## Crystals of three elements: volume per atom and formation energy

We consider here 11 crystals of three elements, whose volume per atom and formation energy were computed with SevenNet-0 in SevenNet 0.13.0 and are listed in the table that follows.

| crystal | structure | volume per atom (Å³) | formation energy (eV/atom) |
|---|---|---|---|
| Co3NiSi8 | Cmmm | 12.98 | -0.463 |
| NiPd2Sn | Pmmn | 15.48 | -0.382 |
| Pt4Si3Ge | Pm | 15.95 | -0.636 |
| AlPO4 | P6_422 | 14.56 | -2.691 |
| LaOF | P4/nmm | 16.42 | -3.809 |
| CuAu3Sn4 | C2/m | 22.66 | -0.156 |
| YNi2Si2 | I4/mmm | 15.00 | -0.872 |
| NbO2F | Amm2 | 15.84 | -2.664 |
| FeCoB2 | Pmc2_1 | 7.82 | -0.419 |
| CsPbI3 | cubic perovskite | 52.35 | -1.144 |
| La3ScO6 | R3 | 16.11 | -3.454 |

No crystal in the table exceeds CsPbI3 in volume per atom (52.35 Å³), and none falls below FeCoB2 (7.82 Å³). No evident connection between the formation energy and the volume per atom emerges from these values.